## Comparing crystals of space group C2/m by band gaps

For 16 crystals of space group C2/m, we calculated the band gaps with GLLB-SC, using GPAW, and gathered the results in the table. Before these calculations, the structures had been relaxed with PBEsol. The mean atomic mass is not a calculated result. It follows directly from each crystal's formula.

<table>
<tr><th>crystal</th><th>mean atomic mass (u)</th><th>band gap (eV)</th></tr>
<tr><td>TaAlO4</td><td>45.32</td><td>6.698</td></tr>
<tr><td>SnPb3Te2Se2</td><td>144.18</td><td>0.621</td></tr>
<tr><td>ScInO3</td><td>41.55</td><td>5.503</td></tr>
<tr><td>Sc3InN4</td><td>38.21</td><td>2.553</td></tr>
<tr><td>NaCuO2</td><td>29.63</td><td>1.600</td></tr>
<tr><td>Pb4TeSe2S</td><td>143.30</td><td>0.973</td></tr>
<tr><td>KCuO2</td><td>33.66</td><td>1.803</td></tr>
<tr><td>LiCuO2</td><td>25.62</td><td>1.274</td></tr>
<tr><td>SnPb4Te2S3</td><td>129.89</td><td>0.603</td></tr>
<tr><td>Ru3OsAs8</td><td>91.07</td><td>0.736</td></tr>
<tr><td>BiS2</td><td>91.03</td><td>1.994</td></tr>
<tr><td>Pb6SeS5</td><td>123.54</td><td>0.828</td></tr>
<tr><td>Mg3Sb2</td><td>63.29</td><td>0.967</td></tr>
<tr><td>MgV2O6</td><td>24.69</td><td>4.154</td></tr>
<tr><td>Hg6Si2O7</td><td>91.45</td><td>2.260</td></tr>
<tr><td>MgSiO3</td><td>20.08</td><td>8.131</td></tr>
</table>

- Crystals with a larger band gap tend to have a lower mean atomic mass, though not in every case.
- Compare TaAlO4 with LiCuO2. TaAlO4 has a larger band gap, 6.698 eV against 1.274 eV, and still its mean atomic mass, at 45.32 u, is higher than that of LiCuO2, at 25.62 u.
- Although the band gap of Pb4TeSe2S (0.973 eV) is close to that of Mg3Sb2 (0.967 eV), the two differ clearly in mean atomic mass: 143.30 u for Pb4TeSe2S, 63.29 u for Mg3Sb2.
- On average, the band gap is 3.928 eV for the 8 crystals that contain oxygen and 1.159 eV for the others.
- Down the group, the band gap climbs steadily: LiCuO2 1.274 eV, NaCuO2 1.600 eV, KCuO2 1.803 eV.